Overview of outward shift of the neighbours, maximum shift of a host atom and defect formation energy for nitrogen vacancies

This page gives calculated outward shift of the neighbours, maximum shift of a host atom and defect formation energy for 15 nitrogen vacancies. The calculations were done in MACE at the MACE-MPA-0 level.

```
crystal     crystal structure                                                                                         defect  mean outward shift of neighbours (Å)  max. shift of a host atom (Å)  defect formation energy (eV)
Ga2AsN                     Cm                                                      N vacancy (site 1 of 4), cell of 31 atoms                                   0.2                           0.91                          1.25
Sc2Al3InN6               Amm2                                                      N vacancy (site 2 of 6), cell of 23 atoms                                   0.0                           0.62                          1.39
Ga3InN4                    Pm                                                      N vacancy (site 3 of 4), cell of 31 atoms                                  -0.1                           0.39                          2.66
Si2GeN4                    Pm                                                      N vacancy (site 4 of 8), cell of 27 atoms                                  -0.1                           0.30                          3.81
ScInN2                   P3m1    N vacancy (next to 3 In and 1 Sc), −2% biaxial strain in the (0001) plane, cell of 35 atoms                                  -0.1                           0.20                          1.03
Li2ZrN2                 P-3m1                                                                    N vacancy, cell of 44 atoms                                   0.2                           0.18                          2.83
ZrSi3Ge2N8                 Pm                                                      N vacancy (site 8 of 8), cell of 41 atoms                                   0.0                           0.16                          2.08
GaAlN2                 Pmc2_1                                                      N vacancy (site 1 of 2), cell of 31 atoms                                  -0.1                           0.16                          4.37
YSc4N5                   C2/m                                             N vacancy (next to 4 Sc and 2 Y), cell of 49 atoms                                   0.1                           0.16                          2.79
TiTaNb2N4                P3m1  N vacancy (next to 3 Ta and 3 Ti), +1.5% biaxial strain in the (0001) plane, cell of 31 atoms                                   0.0                           0.12                          2.03
Ni3N                   P6_322                                                                    N vacancy, cell of 23 atoms                                  -0.1                           0.09                          0.24
AlN                  wurtzite                            N vacancy, +1% biaxial strain in the (0001) plane, cell of 35 atoms                                  -0.1                           0.07                          2.46
TaNb5C2N4                  Cm                                                      N vacancy (site 3 of 4), cell of 23 atoms                                   0.0                           0.07                          1.92
Zr4N3                     R3m                                                      N vacancy (site 3 of 3), cell of 27 atoms                                   0.0                           0.07                         -0.50
WMoN2                    P3m1              N vacancy (site 4 of 4), −2% biaxial strain in the (0001) plane, cell of 31 atoms                                   0.0                           0.06                          1.42
```

The maximum shift of a host atom ranges from 0.06 Å for the N vacancy in WMoN2 up to 0.91 Å for the N vacancy in Ga2AsN. In this table the maximum shift of a host atom and the defect formation energy do not seem to be related in any clear way. These are neutral defects, with energies given for exchange of atoms with the pure elements.